# Table of formation energy, mean nearest-neighbour distance and density for crystals that contain lithium

The formation energy, mean nearest-neighbour distance and density in this table belong to 10 crystals that contain lithium and result from calculations with PBEsol in VASP.

```
crystal       structure  formation energy (eV/atom)  mean nearest-neighbour distance (Å)  density (g/cm³)
Li3LaMn2         P6/mmm                       0.369                                 2.74              4.0
BaLi10La           Pmmm                       0.118                                 2.94              1.8
LiAuTe4            P2/c                      -0.258                                 2.69              7.2
Li9Sb2As           Cmcm                      -0.657                                 2.59              2.9
LiInSe2        I4_1/amd                      -0.775                                 2.69              5.4
LiLaSb2          P4/nmm                      -0.929                                 2.98              6.3
CsLiBi2O6            R3                      -1.091                                 2.18              7.3
NaLiS          P6_3/mmc                      -1.175                                 2.57              2.0
Na3Li3Br2Cl4       C2/m                      -1.771                                 2.61              2.6
Na3Li2F5         I4/mmm                      -2.775                                 2.05              2.7
```

In general, a higher formation energy goes with a larger mean nearest-neighbour distance in this table. Compare LiAuTe4 and LiLaSb2: the formation energy is -0.258 eV/atom for LiAuTe4 and -0.929 eV/atom for LiLaSb2, while the mean nearest-neighbour distance is 2.69 Å and 2.98 Å. So LiAuTe4 has the higher formation energy but a smaller mean nearest-neighbour distance. Of all entries, LiLaSb2 shows the largest mean nearest-neighbour distance (2.98 Å) and Na3Li2F5 the smallest (2.05 Å).